## Computed values of defect formation energy, outward shift of the neighbours and maximum shift of a host atom for point defects in crystals that contain selenium

The following table gives calculated values for the defect formation energy, outward shift of the neighbours and maximum shift of a host atom of 15 point defects in crystals that contain selenium. All values come from PET-MAD-S 1.6 calculations performed in UPET.

| crystal | crystal structure | defect | defect formation energy (eV) | mean outward shift of neighbours (Å) | max. shift of a host atom (Å) |
|---|---|---|---|---|---|
| SnPbSe2 | R-3m | Se-on-Sn antisite, cell of 28 atoms | 1.87 | 0.04 | 0.341 |
| Ag4Bi4Se7S | R3m | Se-on-Bi antisite (next to 1 S and 5 Se), cell of 32 atoms | 1.65 | 0.01 | 0.542 |
| Ga2In4Se5S | – | Se vacancy (site 4 of 5), sheet, cell of 35 atoms | 2.30 | -0.35 | 0.422 |
| Mg2Zn2SeS3 | P3m1 | Mg-on-Zn antisite (next to 1 S and 3 Se), cell of 32 atoms | -1.09 | 0.07 | 0.107 |
| In2TeSe | R-3m | Se-on-Te antisite, cell of 28 atoms | -0.29 | -0.11 | 0.112 |
| CdHgSeS | R3m | Hg-on-Cd antisite, cell of 28 atoms | 1.07 | 0.02 | 0.024 |
| CuSe2 | Pa-3 | Se-on-Cu antisite, cell of 24 atoms | 1.34 | 0.13 | 0.135 |
| SnPb4Se5 | R-3m | Pb vacancy (site 2 of 2), cell of 29 atoms | 1.31 | 0.11 | 0.163 |
| TaNbSe2S2 | – | Se-on-S antisite, sheet, cell of 36 atoms | 0.40 | -0.08 | 0.170 |
| Sn4Te3SeS4 | R3m | Sn-on-Te antisite, cell of 24 atoms | 0.68 | 0.01 | 0.204 |
| InAgSe2 | P4/nmm | In-on-Ag antisite, cell of 32 atoms | -0.95 | -0.08 | 0.237 |
| Ge4Se7S | C2 | Ge vacancy (next to 4 Se), cell of 35 atoms | 2.65 | -0.61 | 0.992 |
| Cd2TeSe | P3m1 | Cd vacancy (next to 3 Se and 1 Te), cell of 35 atoms | 2.77 | -0.14 | 0.329 |
| GeSnSe4 | I-4 | Sn vacancy, +0.8% biaxial strain in the (001) plane, cell of 29 atoms | 3.31 | -0.54 | 1.609 |
| Zn3SeS2 | P3m1 | Se vacancy (site 2 of 2), cell of 35 atoms | 3.84 | -0.45 | 0.602 |

Of all the entries, the Se vacancy in Zn3SeS2 shows the highest defect formation energy (3.84 eV) and the Mg-on-Zn antisite in Mg2Zn2SeS3 the lowest (-1.09 eV). As a rule, those crystals whose maximum shift of a host atom is larger also have a defect formation energy that is higher. Not every crystal fits. The In-on-Ag antisite in InAgSe2 has a larger maximum shift of a host atom than the Hg-on-Cd antisite in CdHgSeS (0.237 Å against 0.024 Å), but a lower defect formation energy (-0.95 eV against 1.07 eV). Averaged over the 3 crystals that contain indium, the defect formation energy is 0.35 eV. For the remaining crystals the average is 1.65 eV.

All defects considered are neutral, with energies given for atoms exchanged with the pure elements.